**Single layers: band gap and mean nearest-neighbour distance**

We report the band gap and mean nearest-neighbour distance of 13 single layers, calculated at the r2SCAN level with VASP 6.6.1.

| crystal | band gap (eV) | mean nearest-neighbour distance (Å) |
|---|---|---|
| NbMoSe3S | 0.0 | 2.4949 |
| TiSnSe3S | 0.0 | 2.5411 |
| Si | 0.0 | 2.2398 |
| TiClO | 0.0 | 2.1459 |
| CrSe2 | 0.0 | 2.4923 |
| VGaGeC | 0.0 | 2.2385 |
| NbMoTeSe3 | 0.0 | 2.5827 |
| Ge2Se3S | 0.2 | 2.4887 |
| Zr2HfSe6 | 0.9 | 2.6767 |
| Mo2Te2SeS | 1.3 | 2.5322 |
| B2AsN | 1.5 | 1.5940 |
| Zn3CoBr8 | 1.7 | 2.6056 |
| Cr2Br3Cl3 | 2.2 | 2.4138 |

Across the set, mean nearest-neighbour distance spans 1.5940 Å (B2AsN) to 2.6767 Å (Zr2HfSe6). No clear relation between band gap and mean nearest-neighbour distance is apparent in this table.